# Table of lattice parameter a, Fermi velocity, density of states near the Fermi level and density: crystals with the bcc structure

We calculated lattice parameter a, Fermi velocity, density of states near the Fermi level and density for 12 crystals with the bcc structure with SCAN, running GPAW. The values follow.

| crystal | a (Å) | mean Fermi velocity (×10⁵ m/s) | DOS within 0.2 eV of the Fermi level (states/eV per atom) | density (g/cm³) |
|---|---|---|---|---|
| Sb | 3.74 | 14.960 | 0.58 | 7.7 |
| Bi | 3.93 | 14.069 | 0.62 | 11.5 |
| Tl | 3.89 | 12.653 | 0.45 | 11.6 |
| Ta | 3.28 | 6.264 | 1.29 | 17.1 |
| Nb | 3.29 | 5.765 | 1.47 | 8.7 |
| Pd | 3.11 | 5.059 | 1.21 | 11.8 |
| Ni | 2.76 | 4.324 | 0.99 | 9.3 |
| V | 2.98 | 4.097 | 1.69 | 6.4 |
| Zr | 3.57 | 4.058 | 1.68 | 6.7 |
| Ca | 4.41 | 4.035 | 1.51 | 1.6 |
| Ba | 5.06 | 3.906 | 1.22 | 3.5 |
| La | 4.24 | 2.998 | 2.71 | 6.1 |

The density of states near the Fermi level is highest for La and lowest for Tl. As a rule, though not in every case, the crystals with a higher Fermi velocity have a lower density of states near the Fermi level. The tendency fails for Ta and Ni: Fermi velocity 6.264 ×10⁵ m/s against 4.324 ×10⁵ m/s, density of states near the Fermi level 1.29 states/eV per atom against 0.99 states/eV per atom. The crystal with the higher Fermi velocity, Ta, has the higher density of states near the Fermi level. V and Ba are also an exception: V has the higher Fermi velocity (4.097 ×10⁵ m/s against 3.906 ×10⁵ m/s), yet its density of states near the Fermi level is higher (1.69 states/eV per atom against 1.22 states/eV per atom).